**Computed mean nearest-neighbour distance, lattice parameter c and density of crystals of space group P-3m1 that contain antimony**

This table covers 6 crystals of space group P-3m1 that contain antimony. For each crystal it gives mean nearest-neighbour distance, lattice parameter c and density, as calculated with PBE+D3(BJ) in CP2K.

```
crystal   mean nearest-neighbour distance (Å)  c (Å)  density (g/cm³)
CaZn2Sb2                                 2.79  7.343             5.51
Zn2CdSb2                                 2.80  7.440             6.79
SrZn2Sb2                                 2.83  7.634             5.72
CaCd2Sb2                                 2.95  7.493             6.00
SrCd2Sb2                                 2.98  7.760             6.13
BaCd2Sb2                                 3.02  8.022             6.27
```

At 8.022 Å, BaCd2Sb2 has the largest lattice parameter c in the table. At the other end stands CaZn2Sb2, with 7.343 Å. Where the mean nearest-neighbour distance is larger, the lattice parameter c is usually larger too. The tendency fails for CaCd2Sb2 and SrZn2Sb2. The mean nearest-neighbour distance is 2.95 Å for CaCd2Sb2 and 2.83 Å for SrZn2Sb2. The lattice parameter c is 7.493 Å for CaCd2Sb2 and 7.634 Å for SrZn2Sb2, so that of CaCd2Sb2 is smaller. Averaged over the 3 crystals that contain zinc, the lattice parameter c is 7.472 Å. Averaged over the others, it is 7.758 Å. The lattice parameter c rises steadily along CaCd2Sb2 7.493 Å, SrCd2Sb2 7.760 Å, BaCd2Sb2 8.022 Å. In this series one element moves down its group.